The table below lists the densities of states near the Fermi level of 13 crystals that contain chlorine, calculated with LDA in FLEUR. Structural relaxation was carried out separately, using PBE, before the properties were calculated. The mean atomic mass column is taken from the formula rather than from the calculations.

| crystal | structure | mean atomic mass (u) | DOS within 0.2 eV of the Fermi level (states/eV per atom) |
|---|---|---|---|
| BaHfGeCl | R3m | 106.0 | 0.627 |
| Hf2NCl | P-6m2 | 101.6 | 0.313 |
| BaHfCCl | R3m | 90.8 | 0.379 |
| Ag3AuCl4 | I4/mmm | 82.8 | 0.094 |
| In2PCl | R-3m | 74.0 | 0.385 |
| CsInCl3 | P6_3/mmc | 70.8 | 0.782 |
| CsCuCl3 | P6_3/mmc | 60.6 | 1.294 |
| CsCoCl3 | P6_3/mmc | 59.6 | 0.916 |
| Zr2NCl | P-6m2 | 58.0 | 0.369 |
| CsScCl3 | P6_3/mmc | 56.8 | 0.477 |
| Ga2PCl | R-3m | 51.5 | 0.343 |
| Ti2NCl | P-6m2 | 36.3 | 0.503 |
| Al2PCl | R-3m | 30.1 | 0.406 |

CsCuCl3 tops the table for density of states near the Fermi level with 1.294 states/eV per atom, while Ag3AuCl4 comes last with 0.094 states/eV per atom. The mean atomic mass does not appear to follow the density of states near the Fermi level in any consistent way here. The mean density of states near the Fermi level is 0.867 states/eV per atom among the 4 crystals that contain caesium and 0.380 states/eV per atom among the rest. Along Ti2NCl 0.503 states/eV per atom, Zr2NCl 0.369 states/eV per atom, Hf2NCl 0.313 states/eV per atom, one element moves down its group and the density of states near the Fermi level falls at each step.